**Densities of states near the Fermi level of crystals that contain cobalt**

This table contains 13 crystals that contain cobalt. Their densities of states near the Fermi level were not taken from experiment but calculated with r2SCAN in the unnamed code. The geometries are those obtained from an earlier relaxation with LDA. The column for the mean atomic mass is derived from the chemical formula of each crystal.

```
crystal,structure,DOS within 0.2 eV of the Fermi level (states/eV per atom),mean atomic mass (u)
CoPt,R-3m,0.84,127.01
Co3Pd,Pmm2,0.66,70.80
CoPdTe4,P2/m,0.34,112.63
FeCoPt2B4,Pm,0.21,68.52
FeCo5Pd2,P3m1,0.84,70.42
Fe3Co4,R-3m,1.45,57.61
AlCo2Mo,Heusler,0.56,60.20
CoGe,C2/m,0.48,65.78
CoNiP2,P4/mmm,0.52,44.89
CoGe,NiAs type,0.51,65.78
Ti2CoCu,P2_1/m,0.96,54.55
YTi2CoH6,Amm2,0.43,24.96
Co5NiPd2,P3m1,0.78,70.77
```

The density of states near the Fermi level and the mean atomic mass appear to be unrelated for the crystals listed here. At the upper end of the range of density of states near the Fermi level lies Fe3Co4 with 1.45 states/eV per atom. At the lower end lies FeCoPt2B4 with 0.21 states/eV per atom.